I ran MACE-MPA-0 calculations in MACE on 6 crystals of space group P6_422, and the table below collects their lattice parameter c and bulk modulus.

```
crystal  c (Å)  bulk modulus (GPa)
MoPb2     7.63                  71
CrSn2     7.61                  42
WSn2      7.46                 102
MoSn2     7.37                  95
VSi2      6.31                 225
CrSi2     6.25                 206
```

- As a rule, the lattice parameter c is smaller where the bulk modulus is higher, with some exceptions.
- Compare MoPb2 with CrSn2: MoPb2 has the higher bulk modulus (71 GPa versus 42 GPa), but a lattice parameter c (7.63 Å) that is larger than that of CrSn2 (7.61 Å).
- Averaged over the 3 crystals that contain tin, the bulk modulus is 80 GPa, against 167 GPa for the rest.